Calculated values of the volume per atom, formation energy and density for 11 crystals of four elements are collected in the table. The calculations used MACE-MPA-0 in MACE 0.3.16. Unlike the other columns, the mean atomic mass is not calculated but taken from the formula.

| crystal | volume per atom (Å³) | formation energy (eV/atom) | density (g/cm³) | mean atomic mass (u) |
|---|---|---|---|---|
| AlCoNi4Si4 (Cmmm) | 11.162 | −0.401 | 6.4 | 43.3 |
| ZrHfNb2N4 (Pmmm) | 11.536 | −1.372 | 9.2 | 63.9 |
| FeCo3Ni3Pt (P-4m2) | 11.748 | −0.041 | 10.7 | 75.5 |
| NbCoRuMo (Pmmm) | 14.566 | −0.010 | 9.9 | 87.2 |
| Lu2ScNbO7 (Cm) | 15.507 | −3.471 | 5.8 | 54.5 |
| La2AuPdSi4 (Amm2) | 20.518 | −0.585 | 7.0 | 86.7 |
| CuRu2P2I2 (F-43m) | 22.043 | −0.173 | 6.3 | 83.1 |
| La4Se3S2O2 (Amm2) | 25.019 | −2.236 | 5.4 | 80.8 |
| ZnCd3Se2S2 (P3m1) | 26.599 | −0.653 | 4.9 | 78.1 |
| Al3Ga2Sb4As (R3m) | 28.497 | −0.202 | 4.6 | 78.2 |
| KAgIBr (R3m) | 33.758 | −1.041 | 4.4 | 88.4 |

A higher density mostly goes with a smaller volume per atom in this table. Compare NbCoRuMo with AlCoNi4Si4. The density of NbCoRuMo is higher (9.9 g/cm³ against 6.4 g/cm³), while its volume per atom is larger (14.566 Å³ against 11.162 Å³).

In this pair the denser crystal is NbCoRuMo, despite its larger volume per atom. Its atoms are heavier on average (87.2 u against 43.3 u for AlCoNi4Si4), and because density is mean atomic mass divided by volume per atom, that explains the result. The density ranges from 4.4 g/cm³ for KAgIBr to 10.7 g/cm³ for FeCo3Ni3Pt. The 3 crystals that contain cobalt have a mean density of 9.0 g/cm³. For the others, the mean is 6.0 g/cm³.